Table of minimum direct gaps for crystals that contain aluminium

This entry lists 14 crystals that contain aluminium together with their minimum direct gaps, which I obtained from PBEsol0 calculations in the unnamed code. I used structures relaxed with PBEsol as input for these calculations. I did not calculate the mean atomic mass. It comes from the chemical formula alone.

| crystal | mean atomic mass (u) | minimum direct gap (eV) |
|---|---|---|
| AlIn4As3P2 (I-4m2) | 77 | 1.8 |
| YAlN2 (P4/mmm) | 36 | 2.2 |
| InAlN2 (Cm) | 42 | 3.0 |
| Al2AsP (P3m1) | 40 | 3.6 |
| AlCuS2 (I-42d) | 39 | 3.7 |
| AlGa5N6 (R3) | 38 | 4.2 |
| InAlN2 (P4/mmm) | 42 | 4.3 |
| GaAlN2 (P4/mmm) | 31 | 4.3 |
| AlInO3 (P6_3/mmc) | 38 | 5.0 |
| Al4InN5 (R-3m) | 29 | 5.3 |
| YScAl2O6 (I-42m) | 28 | 5.4 |
| LaScAl2O6 (I-42m) | 33 | 5.4 |
| ScAlO3 (R-3c) | 24 | 6.5 |
| BaAlBO3F2 (P-62c) | 33 | 9.1 |

As a rule, a higher mean atomic mass goes with a smaller minimum direct gap in this table. An exception I find is InAlN2 (P4/mmm), whose mean atomic mass (42 u) is higher than that of YAlN2 (36 u) while its minimum direct gap (4.3 eV) is larger than that of YAlN2 (2.2 eV). The minimum direct gap ranges from 1.8 eV for AlIn4As3P2 to 9.1 eV for BaAlBO3F2. Mean minimum direct gap: 6.3 eV over the 5 crystals that contain oxygen, 3.6 eV over the rest.